# Calculated band gap, lattice parameter b and volume per atom of crystals of space group Pnnm that contain silicon

For 7 crystals of space group Pnnm that contain silicon, band gap, lattice parameter b and volume per atom were computed at the PBEsol level using VASP 6.6.1 and are summarized in the table.

| crystal | band gap (eV) | b (Å) | volume per atom (Å³) |
|---|---|---|---|
| PtSi2 | 0.00 | 6.016 | 15.8 |
| Pt2Si | 0.00 | 7.297 | 14.9 |
| Al2SiO5 | 4.87 | 7.918 | 10.8 |
| MgSi2B2 | 0.00 | 7.109 | 13.6 |
| Pd2Si | 0.00 | 7.327 | 14.5 |
| SiGe | 0.28 | 6.738 | 21.2 |
| SiN | 1.51 | 7.235 | 12.6 |

Al2SiO5 has the largest lattice parameter b in the table (7.918 Å), and PtSi2 has the smallest lattice parameter b (6.016 Å). A larger lattice parameter b is mostly accompanied by a smaller volume per atom. For Pt2Si and MgSi2B2 the trend does not hold: Pt2Si has the larger lattice parameter b (7.297 Å, 7.109 Å for MgSi2B2), and its volume per atom of 14.9 Å³ is larger than the 13.6 Å³ of MgSi2B2.

Band gaps calculated with PBEsol are typically smaller than measured values.